**Calculated minimum direct gap and formation energy of crystals of space group Cc**

The following values of minimum direct gap and formation energy for 13 crystals of space group Cc are calculated, not measured. The calculations used PBE as implemented in Quantum ESPRESSO. These calculations say nothing about whether every crystal listed can be made, and some of them exist only on paper.

| crystal | minimum direct gap (eV) | formation energy (eV/atom) |
|---|---|---|
| YMg2NbO6 | 3.617 | −2.86 |
| HfWO5 | 2.353 | −2.65 |
| Hf2SiN4 | 2.474 | −1.32 |
| Cs3La3Si2Cl4 | 0.768 | −1.24 |
| Cs3La3Si2Br4 | 0.691 | −1.12 |
| Cs3La3Si2I4 | 0.630 | −0.93 |
| HfAu2S3 | 2.189 | −0.68 |
| Si2GeN4 | 3.339 | −0.64 |
| GaCuSeS | 0.329 | −0.53 |
| InSbTe3 | 0.705 | −0.13 |
| Au2PbS3 | 0.347 | −0.04 |
| Si5GeP8 | 0.561 | 0.01 |
| GeTe4C | 0.500 | 0.49 |

The formation energy is highest for GeTe4C, at 0.49 eV/atom, and lowest for YMg2NbO6, at −2.86 eV/atom. There is a broad tendency for the formation energy to fall as the minimum direct gap rises, with some exceptions. The tendency does not hold for Si2GeN4 and Cs3La3Si2Cl4. Although Si2GeN4 has a larger minimum direct gap (3.339 eV, against 0.768 eV for Cs3La3Si2Cl4), its formation energy of −0.64 eV/atom is higher than the −1.24 eV/atom of Cs3La3Si2Cl4. Comparing Si5GeP8 with GaCuSeS gives a further exception. Although the minimum direct gap is larger for Si5GeP8 (0.561 eV) than for GaCuSeS (0.329 eV), the formation energy of Si5GeP8 (0.01 eV/atom) is higher than that of GaCuSeS (−0.53 eV/atom). Averaged over the 3 crystals that contain germanium, the formation energy is −0.05 eV/atom, compared with −1.15 eV/atom for the others.